### Calculated ionisation energy, energy above the bulk and band gap of sheets that contain molybdenum

Using Quantum ESPRESSO 7.5 at the rev-vdW-DF2 level, we obtain the ionisation energy, energy above the bulk and band gap of 12 sheets that contain molybdenum, listed in the table.

| crystal | form | ionisation energy (eV) | energy above the bulk (J/m²) | band gap (eV) |
|---|---|---|---|---|
| WMoSe4 | single layer | 5.43 | 0.4 | 1.50 |
| WMoTe2Se2 | single layer | 5.09 | 0.4 | 1.27 |
| MoS2 | 2 layers | 5.72 | 0.4 | 1.27 |
| WMoBr4O4 | 2 layers | 6.94 | 0.1 | 0.94 |
| CdMoTeO6 | single layer | 8.23 | 0.5 | 3.20 |
| WMoS4 | single layer | 6.04 | 0.4 | 1.77 |
| MoSnO5 | single layer | 8.43 | 0.4 | 2.47 |
| MoSe2 | single layer | 5.54 | 0.4 | 1.51 |
| Hg2MoO4 | single layer | 7.25 | 0.5 | 2.27 |
| MoO3 | 3 layers | 8.67 | 0.3 | 1.71 |
| WMoTe4 | 3 layers | 4.97 | 0.4 | 0.90 |
| MoSiH4N2 | single layer | 6.50 | 0.2 | 1.79 |

Crystals with a higher ionisation energy mostly have a larger band gap as well. WMoBr4O4 departs from this tendency. Its ionisation energy is higher than that of MoSe2 (6.94 eV against 5.54 eV), but its band gap is smaller (0.94 eV against 1.51 eV). CdMoTeO6 has the largest band gap in the table (3.20 eV), and WMoTe4 has the smallest band gap (0.90 eV). Grouping the 5 crystals that contain tungsten gives a mean band gap of 1.28 eV. Outside this group the mean is 2.03 eV.